The following table gives minimum direct gap and mean nearest-neighbour distance for each of 7 crystals that contain titanium, as calculated at the SCAN level in VASP.

```
crystal                    minimum direct gap (eV)  mean nearest-neighbour distance (Å)
BaTiO3 (cubic perovskite)                    2.236                                2.168
Ba3ZrTi2O9 (P4mm)                            2.370                                2.158
Sr2TiPbO6 (Fm-3m)                            2.158                                2.149
Sr2HfTiO6 (P4/mmm)                           2.543                                2.135
SrTiO3 (cubic perovskite)                    2.604                                2.115
CaTiO3 (cubic perovskite)                    2.776                                2.087
MgTiO3 (cubic perovskite)                    2.925                                2.063
```

The minimum direct gap and the mean nearest-neighbour distance tend to move in opposite directions: a larger minimum direct gap usually comes with a smaller mean nearest-neighbour distance. Against this trend, BaTiO3 has a larger minimum direct gap than Sr2TiPbO6 (2.236 eV versus 2.158 eV), and still the mean nearest-neighbour distance of BaTiO3 is larger: 2.168 Å against 2.149 Å. Of all entries, Sr2TiPbO6 shows the smallest minimum direct gap, 2.158 eV, and MgTiO3 the largest, 2.925 eV. These calculations say nothing about whether all of the crystals can be made, and some of them have so far been described only on paper.